# Mean nearest-neighbour distance and density of crystals of space group Pmm2

Below are the mean nearest-neighbour distance and density of 8 crystals of space group Pmm2. None of these numbers are measured. They come from PET-MAD-S 1.6 calculations done in UPET.

```
crystal      mean nearest-neighbour distance (Å)  density (g/cm³)
CrW2MoO12                                  1.765            5.288
TaVN2                                      2.145           11.016
AlInSbN                                    2.187            5.569
GaInTe2H2                                  2.241            6.246
Al3AsP2                                    2.388            2.831
Ge2SeS                                     2.564            4.842
Mg2Zn2Te3Se                                2.605            4.547
Al5GaSb6                                   2.673            4.394
```

In most cases, a crystal whose mean nearest-neighbour distance is larger has a density that is lower. GaInTe2H2 goes against this. Its mean nearest-neighbour distance is larger than that of CrW2MoO12 (2.241 Å against 1.765 Å), yet its density is higher (6.246 g/cm³ against 5.288 g/cm³). Al5GaSb6 has the largest mean nearest-neighbour distance, at 2.673 Å, while CrW2MoO12 has the smallest, at 1.765 Å.